A table of maximum atomic spin moment, distance to the site's neighbours and change in volume per atom for point defects in crystals that contain cobalt

Using PBEsol in VASP, we obtained the maximum atomic spin moment, distance to the site's neighbours and change in volume per atom of 8 point defects in crystals that contain cobalt. The table shows them.

```
crystal,crystal structure,defect,max. spin moment of an atom (μB),mean distance to neighbours (Å),change in volume (%)
TiTaCoRu,P4mm,25% Ni,1.01,2.80,0.1
NbCo4Mo,F-43m,"Zr-doped, cell of 24 atoms",0.03,2.80,1.0
CoCuPt,P3m1,25% Ru,1.75,2.62,1.9
TiCo2Sn,Heusler,"In-doped, cell of 32 atoms",0.97,2.62,-0.1
Co3Rh3Ru2,P3m1,8.33% Zn,1.75,2.61,-0.2
FeCo2Ni,P4/mmm,25% Au,2.62,2.56,4.2
Fe3Co4Ni5,Pm,10% Au,2.71,2.55,2.9
Fe6Co2Ni3Pt,Amm2,16.7% Ru,2.54,2.54,1.1
```

Crystals with a larger maximum atomic spin moment tend to have a smaller distance to the site's neighbours. Compare TiTaCoRu with 25% Ni with In-doped TiCo2Sn. The maximum atomic spin moment of TiTaCoRu with 25% Ni is larger, at 1.01 μB against 0.97 μB. But its distance to the site's neighbours is larger, at 2.80 Å against 2.62 Å. The mean maximum atomic spin moment is 2.62 μB among the 3 crystals that contain iron and 1.10 μB among the remaining ones.